Mean nearest-neighbour distance and surface energy of films with (10-10) faces

Calculated values only: mean nearest-neighbour distance and surface energy of 7 films with (10-10) faces, obtained with SevenNet at the SevenNet-0+D3(BJ) level.

\begin{tabular}{lrrrr}
\hline
crystal & crystal structure & film & mean nearest-neighbour distance (Å) & surface energy (J/m²) \\
\hline
SiGe2Pb3C6(10-10) & P31m & 5.2 Å & 1.9015 & 0.56 \\
BP(10-10) & wurtzite & 16.6 Å & 1.9251 & 1.57 \\
CdTe(10-10) & wurtzite & 8.1 Å & 2.7706 & 0.31 \\
MgO(10-10) & wurtzite & 14.3 Å & 1.9420 & 1.63 \\
AlN(10-10) & wurtzite & 5.4 Å & 1.7860 & 2.39 \\
AlAs(10-10) & wurtzite & 10.4 Å & 2.4237 & 0.77 \\
ZnTe(10-10) & wurtzite & 3.7 Å & 2.5849 & 0.33 \\
\hline
\end{tabular}

Of all entries, AlN(10-10) has the highest surface energy (2.39 J/m²) and CdTe(10-10) the lowest (0.31 J/m²). In general, the surface energy falls as the mean nearest-neighbour distance rises, with a few departures. Compare MgO(10-10) with SiGe2Pb3C6(10-10). The mean nearest-neighbour distance of MgO(10-10) is 1.9420 Å, that of SiGe2Pb3C6(10-10) 1.9015 Å, and yet the surface energy of MgO(10-10) (1.63 J/m²) is higher than that of SiGe2Pb3C6(10-10) (0.56 J/m²). Similar mean nearest-neighbour distance, different surface energy: SiGe2Pb3C6(10-10) has 1.9015 Å and 0.56 J/m², BP(10-10) has 1.9251 Å and 1.57 J/m².